Using the unnamed code at the rVV10 level, we have calculated the lattice parameter a and density of 7 crystals of space group Pbca. The results are collected in the table below. Unlike the other columns, the mean atomic mass is determined by the formula and not by calculation.

\begin{tabular}{lrrr}
\hline
crystal & a (Å) & mean atomic mass (u) & density (g/cm³) \\
\hline
AuF2 & 5.2510 & 78 & 8.2 \\
PdTe2 & 6.7566 & 121 & 7.7 \\
PdSe2 & 6.3047 & 88 & 6.9 \\
AgF2 & 5.2828 & 49 & 5.7 \\
CuF2 & 4.7333 & 34 & 5.0 \\
PdS2 & 5.5942 & 57 & 4.8 \\
H4SeC7 & 6.4313 & 14 & 2.1 \\
\hline
\end{tabular}

In broad terms, the mean atomic mass tends to be higher where the density is higher. One exception is AuF2 relative to PdTe2. The density is 8.2 g/cm³ for AuF2 and 7.7 g/cm³ for PdTe2, but the mean atomic mass of AuF2, 78 u, is lower than the 121 u of PdTe2. PdTe2 has the heavier atoms yet the lower density, a result attributable to its volume per atom of 25.8 Å³, compared with 15.8 Å³ for AuF2.